CP2K was used to calculate maximum gap near the Fermi level and defect formation energy at the PBE level for 6 silicon vacancies in crystals that contain nitrogen, and the table reports the values obtained.

| crystal | crystal structure | defect | max. gap near the Fermi level (eV) | defect formation energy (eV) |
|---|---|---|---|---|
| Si2N2O | Cmc2_1 | Si vacancy, cell of 29 atoms | 4.679 | 12.012 |
| Si3N4 | P31c | Si vacancy (site 2 of 2), cell of 27 atoms | 3.413 | 10.955 |
| Si5GeN8 | Pm | Si vacancy (site 5 of 5), cell of 27 atoms | 3.120 | 10.870 |
| Si3Ge3N8 | C2 | Si vacancy (site 1 of 2), cell of 27 atoms | 1.770 | 9.750 |
| Ge2SiN4 | Imma | Si vacancy, cell of 27 atoms | 1.704 | 8.365 |
| Si2GeN4 | Imma | Si vacancy (6-fold site), cell of 27 atoms | 1.488 | 8.068 |

The largest value of maximum gap near the Fermi level is found for the Si vacancy in Si2N2O, the smallest for the Si vacancy in Si2GeN4. The two values are 4.679 eV and 1.488 eV. The order by defect formation energy and the order by maximum gap near the Fermi level coincide for all entries.